For 7 crystals of space group R-3m, we calculate the basal-plane product of resistivity and mean free path, basal-plane Drude plasma energy, lattice parameter c and formation energy with LDA, running the calculations in VASP 6.6.1, and collect the results in the table below.

| crystal | basal-plane product of resistivity and mean free path (×10⁻¹⁶ Ω m²) | basal-plane Drude plasma energy (eV) | c (Å) | formation energy (eV/atom) |
|---|---|---|---|---|
| HfTiC2 | 27.684 | 3.4 | 15.297 | −0.939 |
| CuPt | 6.469 | 8.1 | 12.629 | −0.066 |
| NiCu | 5.890 | 5.9 | 12.080 | −0.002 |
| PtIr | 4.336 | 8.4 | 13.279 | 0.083 |
| NiIr | 4.324 | 7.8 | 12.262 | 0.030 |
| IrRu | 3.811 | 10.3 | 13.104 | −0.006 |
| RhIr | 3.453 | 10.1 | 13.140 | −0.022 |

The largest basal-plane product of resistivity and mean free path belongs to HfTiC2 (27.684 ×10⁻¹⁶ Ω m²) and the smallest to RhIr (3.453 ×10⁻¹⁶ Ω m²). Where the basal-plane Drude plasma energy is higher, the basal-plane product of resistivity and mean free path tends to be smaller. The trend does not hold for CuPt and NiCu. The basal-plane Drude plasma energy of CuPt (8.1 eV) exceeds that of NiCu (5.9 eV), while the basal-plane product of resistivity and mean free path of CuPt (6.469 ×10⁻¹⁶ Ω m²) is larger than the 5.890 ×10⁻¹⁶ Ω m² of NiCu. The 4 crystals that contain iridium have a mean basal-plane product of resistivity and mean free path of 3.981 ×10⁻¹⁶ Ω m², while the others average 13.348 ×10⁻¹⁶ Ω m².